LDA calculations performed in SIESTA provide the minimum direct gaps of the 11 crystals of space group R3m collected here. All values refer to crystal structures that had been relaxed with PBE+D3(BJ) in an earlier step. Unlike the other columns, the mean atomic mass is determined by the formula alone and was not calculated.

| crystal | mean atomic mass (u) | minimum direct gap (eV) |
|---|---|---|
| LiYPCl | 40.57 | 2.195 |
| CaMg2HgO4 | 44.16 | 1.526 |
| LiInPCl | 47.05 | 1.450 |
| LiInPBr | 58.16 | 1.199 |
| Ga2SeS | 62.62 | 0.955 |
| LiInPI | 69.91 | 0.875 |
| ScAlTeSe2 | 71.50 | 1.397 |
| MoTeSe | 100.84 | 1.387 |
| ZnSnTe2 | 109.82 | 0.521 |
| Bi4Te3S3 | 131.49 | 0.280 |
| ScBi2SbTe6 | 135.03 | 0.475 |

A higher mean atomic mass is, for most entries, accompanied by a smaller minimum direct gap. Compared with LiInPBr, ScAlTeSe2 combines a higher mean atomic mass (71.50 u versus 58.16 u) with a larger minimum direct gap (1.397 eV versus 1.199 eV), contrary to the tendency stated above.

In the series LiInPCl 1.450 eV, LiInPBr 1.199 eV, LiInPI 0.875 eV, in which a single element is replaced by those below it in the same group, the minimum direct gap decreases at every step. Among these crystals, LiYPCl has the largest minimum direct gap (2.195 eV) and Bi4Te3S3 the smallest minimum direct gap (0.280 eV). The 5 crystals that contain tellurium have a mean minimum direct gap of 0.812 eV, compared with 1.367 eV for the others.